### Table of density of states near the Fermi level and Fermi velocity for crystals of two elements

For 17 crystals of two elements, we calculated the density of states near the Fermi level and Fermi velocity with TPSS in Quantum ESPRESSO 7.5, and the results are listed in the table. The crystal structures were relaxed beforehand with a different method, PBEsol. The mean atomic mass follows from the formula of each crystal and was not calculated.

| crystal | mean atomic mass (u) | DOS within 0.2 eV of the Fermi level (states/eV per atom) | mean Fermi velocity (×10⁵ m/s) |
|---|---|---|---|
| HfN (rock salt) | 96.25 | 0.3 | 11.047 |
| CdAu (Pmma) | 154.69 | 0.3 | 11.638 |
| Li3Ag (Fm-3m) | 32.17 | 0.4 | 7.757 |
| MoP (WC type) | 63.46 | 0.4 | 6.299 |
| WP (WC type) | 107.41 | 0.4 | 6.811 |
| AlNi (CsCl type) | 42.84 | 0.4 | 7.580 |
| NbW3 (Cmmm) | 161.11 | 0.4 | 7.481 |
| NbMo3 (Cmmm) | 95.19 | 0.5 | 7.187 |
| FeNi (P4/mmm) | 57.27 | 0.6 | 5.222 |
| FeSi (NiAs type) | 41.97 | 0.7 | 3.439 |
| AlRu (CsCl type) | 64.03 | 0.8 | 5.614 |
| RuMo (WC type) | 98.51 | 0.9 | 5.152 |
| NbRe3 (Cmmm) | 162.88 | 0.9 | 5.382 |
| CuO (zinc blende) | 39.77 | 1.1 | 2.826 |
| FeSi (rock salt) | 41.97 | 1.4 | 3.144 |
| NbRu (CsCl type) | 96.99 | 1.5 | 3.509 |
| TiNb (Cmmm) | 70.39 | 1.6 | 3.836 |

- Here density of states near the Fermi level and Fermi velocity tend to go in opposite directions: where the density of states near the Fermi level is higher, the Fermi velocity is mostly lower.
- The tendency does not hold everywhere. Take TiNb and CuO: TiNb has the higher density of states near the Fermi level, 1.6 states/eV per atom against 1.1 states/eV per atom, but its Fermi velocity of 3.836 ×10⁵ m/s is higher than the 2.826 ×10⁵ m/s of CuO.
- Among the crystals that contain ruthenium, of which there are 3, the density of states near the Fermi level averages 1.1 states/eV per atom. The rest of the table averages 0.7 states/eV per atom.